The ionisation energy and band gap of films that contain sodium

This table gives calculated values of the ionisation energy and band gap for 7 films that contain sodium, with every calculation done in the unnamed code at the r2SCAN+D3(BJ)-ATM level.

```
crystal            crystal structure                    film  ionisation energy (eV)  band gap (eV)
Na2Nb2SO5(10-11)                   –   9 Å, S at the surface                    6.68           3.17
NaNbO3(10-11)                      –   9 Å, O at the surface                    6.75           4.30
BaNaP(10-10)                   P-62m                  20.4 Å                    2.34           0.87
K2NaAlF6(110)                  Fm-3m                   8.6 Å                    7.91           6.32
Na2Nb2SeO5(10-11)                  –  9 Å, Se at the surface                    6.54           2.80
Na5LiC6(010)                    Imm2                  18.2 Å                    4.90           3.60
Na2LiRh3O6(010)                 C2/m                  14.1 Å                    3.62           0.18
```

In most cases, the crystals with a higher ionisation energy are also the ones whose band gap is larger, so the two properties tend to rise together. An example that breaks the trend is Na2Nb2SO5(10-11), whose ionisation energy of 6.68 eV is higher than the 4.90 eV of Na5LiC6(010), but whose band gap of 3.17 eV is smaller than the 3.60 eV of Na5LiC6(010). If the table is split into the 3 crystals that contain niobium and the others, the mean ionisation energy is 6.66 eV for the first group and 4.69 eV for the second. The ionisation energy ranges from 2.34 eV for BaNaP(10-10), which has the lowest ionisation energy, up to 7.91 eV for K2NaAlF6(110), which has the highest ionisation energy.